Lattice parameter c, band gap and mean nearest-neighbour distance for a set of crystals of space group I-42m that contain selenium

The following values of lattice parameter c, band gap and mean nearest-neighbour distance were computed for 7 crystals of space group I-42m that contain selenium. All calculations were performed with PBE in SIESTA.

| crystal | c (Å) | band gap (eV) | mean nearest-neighbour distance (Å) |
|---|---|---|---|
| Li3PSe4 | 10.66 | 1.85 | 2.382 |
| Cu2HgSnSe4 | 11.55 | 0.00 | 2.503 |
| ZnIn2Se4 | 11.58 | 0.82 | 2.567 |
| Zn4Te3Se | 12.23 | 1.08 | 2.589 |
| Mg4Te3Se | 12.82 | 2.26 | 2.711 |
| Cd4Te3Se | 13.04 | 0.59 | 2.769 |
| Rb3NbSe4 | 13.74 | 2.04 | 2.793 |

The largest lattice parameter c in the table is found for Rb3NbSe4, at 13.74 Å, and the smallest lattice parameter c for Li3PSe4, at 10.66 Å. Without a single exception, each crystal occupies the same rank in mean nearest-neighbour distance as in lattice parameter c. With PBE, the calculated band gaps are usually smaller than the measured ones.